9 crystals of space group Cc that contain sulfur listed. Their formation energy, lattice parameter c, maximum zone-centre phonon frequency without LO shift and mean nearest-neighbour distance were calculated with PET-OMat-S, run in UPET 0.3.1.

<table>
<tr><th>crystal</th><th>formation energy (eV/atom)</th><th>c (Å)</th><th>max. phonon at Γ, no LO shift (cm⁻¹)</th><th>mean nearest-neighbour distance (Å)</th></tr>
<tr><td>ScAgSeS</td><td>-1.0551</td><td>7.2877</td><td>335.22</td><td>2.516</td></tr>
<tr><td>InAgSeS</td><td>-0.4361</td><td>7.2193</td><td>286.93</td><td>2.554</td></tr>
<tr><td>InCuSeS</td><td>-0.4636</td><td>7.0143</td><td>285.26</td><td>2.399</td></tr>
<tr><td>HfAu2S3</td><td>-0.6834</td><td>6.8668</td><td>399.70</td><td>2.341</td></tr>
<tr><td>AlAgSeS</td><td>-0.6949</td><td>6.7392</td><td>411.39</td><td>2.384</td></tr>
<tr><td>GaCuSeS</td><td>-0.5228</td><td>6.6770</td><td>318.31</td><td>2.340</td></tr>
<tr><td>Au2PbS3</td><td>-0.0683</td><td>6.5689</td><td>329.94</td><td>2.375</td></tr>
<tr><td>Au2SnS3</td><td>-0.2257</td><td>6.3693</td><td>342.13</td><td>2.352</td></tr>
<tr><td>Au2SiS3</td><td>-0.3498</td><td>5.9630</td><td>518.25</td><td>2.217</td></tr>
</table>

For lattice parameter c, ScAgSeS is at the top with 7.2877 Å and Au2SiS3 at the bottom with 5.9630 Å. Crystals with a larger mean nearest-neighbour distance mostly have a larger lattice parameter c too. Not without exceptions.

Au2PbS3 is an exception with respect to HfAu2S3. Its mean nearest-neighbour distance is larger (2.375 Å against 2.341 Å), but its lattice parameter c is smaller (6.5689 Å against 6.8668 Å). Mean lattice parameter c for the 5 crystals that contain selenium: 6.9875 Å. For the rest: 6.4420 Å.